The table lists the maximum shift of a host atom, outward shift of the neighbours and gap between filled and empty levels of 6 point defects in crystals that contain oxygen, calculated with PBE in VASP.

| crystal | crystal structure | defect | max. shift of a host atom (Å) | mean outward shift of neighbours (Å) | gap between filled and empty levels (eV) |
|---|---|---|---|---|---|
| Al3NO3 | R-3m | O vacancy, cell of 27 atoms | 0.133 | -0.032 | 2.222 |
| TaNbO5 | Pm | Nb-on-Ta antisite, cell of 28 atoms | 0.038 | 0.001 | 1.782 |
| LiCoO2 | R-3m | Li vacancy, cell of 27 atoms | 0.089 | 0.051 | 0.000 |
| TaNbAs2O10 | Pm | O vacancy (site 2 of 10), cell of 27 atoms | 1.627 | 0.224 | 2.098 |
| MgHf2ZnO6 | R3 | Hf vacancy (site 1 of 2), cell of 39 atoms | 0.387 | 0.238 | 0.000 |
| ZrHf2TiO8 | I-4 | Hf vacancy (4-fold site), cell of 23 atoms | 0.378 | 0.284 | 0.000 |

Where the gap between filled and empty levels is larger, the outward shift of the neighbours is mostly smaller. Compare the O vacancy in TaNbAs2O10 and the Nb-on-Ta antisite in TaNbO5. The gap between filled and empty levels is larger for the O vacancy in TaNbAs2O10 (2.098 eV) than for the Nb-on-Ta antisite in TaNbO5 (1.782 eV), while the outward shift of the neighbours is larger for the O vacancy in TaNbAs2O10 (0.224 Å) than for the Nb-on-Ta antisite in TaNbO5 (0.001 Å).